The table lists the change in volume per atom and distance to the site's neighbours of 8 point defects in crystals that contain gold, as calculated with PBEsol in SIESTA.

```
crystal   crystal structure    defect  change in volume (%)  mean distance to neighbours (Å)
MnAuSb         half-Heusler    25% Co                 −1.89                            2.741
CuAu5Sn6                R-3    20% Zn                 −1.04                            2.801
CuAu2Sn3             Cmc2_1  8.33% As                 −0.99                            2.758
Au5Sn                   R32     5% Pd                 −0.53                            2.909
In2AuSn2               Aea2  16.7% Zn                 −0.14                            2.852
InAu3                  Pmmn  12.5% Sn                  0.38                            2.971
CaAuAs             P6_3/mmc    25% La                  1.73                            3.257
CuAuSn2                P3m1  16.7% Bi                  2.57                            2.845
```

In general, the distance to the site's neighbours is larger where the change in volume per atom is larger. This does not hold for every pair. CuAuSn2 with 16.7% Bi has a larger change in volume per atom than Au5Sn with 5% Pd (2.57 % against −0.53 %), but a smaller distance to the site's neighbours (2.845 Å against 2.909 Å).